**Net spin moments per atom computed for crystals that contain oxygen**

For 16 crystals that contain oxygen, net spin moments per atom were calculated with r2SCAN using VASP and are tabulated below. Geometries come from a prior relaxation with PBEsol. The mean atomic mass column comes from the formula alone.

| crystal | structure | net moment per atom (μB) | mean atomic mass (u) |
|---|---|---|---|
| CeH3C3O6 | R3m | 0.077 | 21.17 |
| MnFeC2O6 | R32 | 0.900 | 23.08 |
| LiMn3CrO8 | P-1 | 0.000 | 27.06 |
| CrCoO4 | Pnma | 0.498 | 29.15 |
| MgCr4CoO8 | F-43m | 1.073 | 29.94 |
| Ca2NbFeO6 | P4/mmm | 0.437 | 32.49 |
| Nb2MnO6 | P4_2/mnm | 0.556 | 37.42 |
| ZrMnO3 | R3c | 1.000 | 38.83 |
| EuVO4 | I4_1/amd | 1.000 | 44.48 |
| Sr2CuSbO6 | Fm-3m | 0.000 | 45.65 |
| Sr2CuTeO6 | Fm-3m | 0.100 | 46.24 |
| MoSnO4 | I4_1md | 0.333 | 46.44 |
| BaSrMnWO6 | F-43m | 0.500 | 55.97 |
| PrO2 | fluorite | 0.333 | 57.64 |
| TiAlBi2O6 | I4mm | 0.078 | 58.88 |
| CoPdTeO | R3m | 0.662 | 77.24 |

Mean net spin moment per atom: 0.744 μB for the 3 crystals that contain cobalt, 0.409 μB for the rest. Here the mean atomic mass says little about the net spin moment per atom.